## Computed values of change in volume per atom and maximum gap near the Fermi level for point defects in crystals that contain silicon

The table below lists the change in volume per atom and maximum gap near the Fermi level of 7 point defects in crystals that contain silicon, calculated with PBEsol in the unnamed code.

| crystal | crystal structure | defect | change in volume (%) | max. gap near the Fermi level (eV) |
|---|---|---|---|---|
| SiO2 | C2/c | Yb-doped, cell of 36 atoms | 8.5 | 4.8 |
| MgSiO3 | R-3 | In-doped, cell of 40 atoms | 4.1 | 4.8 |
| Zn2SiO4 | I-42d | In-doped, cell of 42 atoms | 2.3 | 2.3 |
| SiC | zinc blende | Mg-doped, cell of 54 atoms | 1.3 | 0.7 |
| ZnSiP2 | I-42d | Ge-doped, cell of 32 atoms | 0.6 | 1.2 |
| Si | diamond | Ru-doped, cell of 54 atoms | −0.3 | 0.3 |
| Zr3SiGe2N8 | Imm2 | Nb-doped, cell of 28 atoms | −0.8 | 0.9 |

Taking the 3 crystals that contain oxygen as a group gives a mean maximum gap near the Fermi level of 4.0 eV, compared with 0.8 eV for the rest of the table. There is a general tendency for the change in volume per atom to be larger in crystals whose maximum gap near the Fermi level is larger. The tendency does not hold for Ge-doped ZnSiP2 and Mg-doped SiC. Although the maximum gap near the Fermi level of Ge-doped ZnSiP2 is larger (1.2 eV, compared with 0.7 eV), its change in volume per atom of 0.6 % is smaller than the 1.3 % of Mg-doped SiC.